This table summarises the net spin moment per atom and band gap of 11 crystals of space group R3 that contain oxygen. The values are not measured but were calculated with PBE in CP2K 2026.2. The structures used here are those obtained from a previous relaxation with PBEsol. The column of mean atomic mass is obtained from the formula of each crystal rather than from the calculations.

```
crystal,mean atomic mass (u),net moment per atom (μB),band gap (eV)
ScMn2BiO6,46,0.800,0.000
Sc2FeBiO6,45,0.500,1.115
Sc2FeRuO6,34,0.397,0.000
VAl2BiO6,41,0.200,0.000
TiMn2BiO6,46,0.100,0.000
TiFe2BiO6,46,0.012,0.000
AlFe2BiO6,44,0.000,0.680
CrNiBi2O6,62,0.000,0.000
ScFe2BiO6,46,0.000,1.076
ScAlFe2O6,28,0.000,0.972
Mg2TaMoO6,42,0.000,0.000
```

Comparing the band gap with the net spin moment per atom across the table reveals no consistent pattern. The mean net spin moment per atom is 0.339 μB among the 5 crystals that contain scandium and 0.052 μB among those that do not.